Listed here are 17 crystals that contain selenium with their band gap, density and volume per atom. The values were calculated with PBE, using VASP.

| crystal | structure | band gap (eV) | density (g/cm³) | volume per atom (Å³) |
|---|---|---|---|---|
| Ni3Se2 | R32 | 0.0 | 7.24 | 15.323 |
| ZnSnSe2 | I4/mcm | 0.0 | 6.18 | 22.969 |
| Ge2SnTe2Se | Imm2 | 0.0 | 5.83 | 28.372 |
| Cd2TeSe | P3m1 | 0.2 | 5.43 | 32.989 |
| Ge6Se5S | P2/m | 0.0 | 5.36 | 22.266 |
| MgCd6Te6Se | Cm | 0.7 | 5.23 | 35.002 |
| Zn2CdSe3 | P3m1 | 0.7 | 5.18 | 25.637 |
| LiSbSe2 | R-3m | 0.6 | 5.07 | 23.460 |
| MnCuSe2 | P3m1 | 0.0 | 5.07 | 22.634 |
| AlCuSeO | R3m | 0.0 | 4.89 | 15.750 |
| Ga4Ag4TeSeS6 | P1 | 0.7 | 4.88 | 23.582 |
| LiSbSe2 | Cm | 0.2 | 4.85 | 24.535 |
| AlGaCu2Se4 | P-3m1 | 0.4 | 4.84 | 23.157 |
| Zn2SeS | Pmc2_1 | 1.5 | 4.59 | 21.863 |
| Zn5CdSe2S4 | P3m1 | 1.3 | 4.51 | 22.237 |
| Mg2Cd2TeSe3 | Cm | 1.0 | 4.42 | 29.936 |
| Rb2SeBr6 | I4/mmm | 1.8 | 3.79 | 35.540 |

At one end of the range stands Ni3Se2, with a density of 7.24 g/cm³. At the other stands Rb2SeBr6, with 3.79 g/cm³. There is a general tendency for the density to be lower in crystals with a larger band gap. The tendency does not hold for MgCd6Te6Se and LiSbSe2 (Cm). With a band gap of 0.7 eV, MgCd6Te6Se exceeds LiSbSe2 (Cm) (0.2 eV), while its density of 5.23 g/cm³ is higher than the 4.85 g/cm³ of LiSbSe2 (Cm). Another exception concerns Cd2TeSe and MnCuSe2. Of the two, Cd2TeSe has the larger band gap, 0.2 eV as opposed to 0.0 eV, whereas its density is higher: 5.43 g/cm³ for Cd2TeSe and 5.07 g/cm³ for MnCuSe2.

Band gaps from PBE tend to fall below the measured ones.